Each row holds one of 9 point defects in crystals that contain indium, with its defect formation energy, maximum gap near the Fermi level and maximum shift of a host atom as calculated by PBE+D3(BJ) in VASP 6.6.1.

<table>
<tr><th>crystal</th><th>crystal structure</th><th>defect</th><th>defect formation energy (eV)</th><th>max. gap near the Fermi level (eV)</th><th>max. shift of a host atom (Å)</th></tr>
<tr><td>InS</td><td>P-6m2</td><td>S interstitial, cell of 33 atoms</td><td>2.7</td><td>0.604</td><td>1.160</td></tr>
<tr><td>ZnIn2S4</td><td>R3m</td><td>Zn vacancy, cell of 27 atoms</td><td>3.9</td><td>0.263</td><td>0.214</td></tr>
<tr><td>LiInO2</td><td>P4/nmm</td><td>Li interstitial, +1.5% biaxial strain in the (001) plane, cell of 33 atoms</td><td>-1.5</td><td>1.253</td><td>0.160</td></tr>
<tr><td>GaInSe2</td><td>P6_3mc</td><td>Se vacancy (next to 3 In), cell of 31 atoms</td><td>2.0</td><td>0.456</td><td>0.279</td></tr>
<tr><td>GaInSeS</td><td>P-3m1</td><td>In-on-Ga antisite, cell of 32 atoms</td><td>0.1</td><td>0.671</td><td>0.190</td></tr>
<tr><td>Ga2In2Se3S</td><td>P3m1</td><td>Ga-on-In antisite (next to 1 Ga and 3 S), cell of 32 atoms</td><td>-0.2</td><td>0.588</td><td>0.165</td></tr>
<tr><td>GaIn3TeSe3</td><td>P3m1</td><td>Se vacancy (site 1 of 3), cell of 31 atoms</td><td>2.4</td><td>0.268</td><td>0.274</td></tr>
<tr><td>GaIn3Se2S2</td><td>P3m1</td><td>In interstitial, cell of 33 atoms</td><td>1.5</td><td>0.658</td><td>2.513</td></tr>
<tr><td>In2SeS</td><td>P-3m1</td><td>S vacancy, −1.5% biaxial strain in the (0001) plane, cell of 31 atoms</td><td>2.5</td><td>0.577</td><td>0.253</td></tr>
</table>

The maximum gap near the Fermi level and the defect formation energy tend to move in opposite directions: a larger maximum gap near the Fermi level usually comes with a lower defect formation energy. Compare the S interstitial in InS with the Se vacancy in GaInSe2: the S interstitial in InS has a larger maximum gap near the Fermi level (0.604 eV against 0.456 eV), and still its defect formation energy is higher (2.7 eV against 2.0 eV). The Ga-on-In antisite in Ga2In2Se3S and the S vacancy in In2SeS match closely in maximum gap near the Fermi level (0.588 eV against 0.577 eV) and still differ clearly in defect formation energy (-0.2 eV against 2.5 eV). Each defect energy describes a neutral defect whose atoms come from or go to the pure elements.